### Mean nearest-neighbour distances computed for crystals of space group R3m

The table listed the mean nearest-neighbour distances of 6 crystals of space group R3m, calculated with PBE in SIESTA 5.4.2. The mean atomic mass came from the formula alone and needed no calculation.

```
crystal     mean nearest-neighbour distance (Å)  mean atomic mass (u)
Mg3AlGaO6                                  1.97                  24.1
Mg3ScGaO6                                  2.00                  25.8
Li2Ta3MnO8                                 2.03                  52.8
Hf2NbN2                                    2.25                  95.6
Si3Ge3Sn2                                  2.50                  67.4
Al2CuAg                                    2.67                  56.3
```

A larger mean nearest-neighbour distance mostly went together with a higher mean atomic mass. An exception was Al2CuAg: its mean nearest-neighbour distance of 2.67 Å was larger than the 2.25 Å of Hf2NbN2, yet its mean atomic mass, 56.3 u, was lower than that of Hf2NbN2, 95.6 u. Al2CuAg showed the largest mean nearest-neighbour distance in the table (2.67 Å), while the smallest mean nearest-neighbour distance, 1.97 Å, was found for Mg3AlGaO6.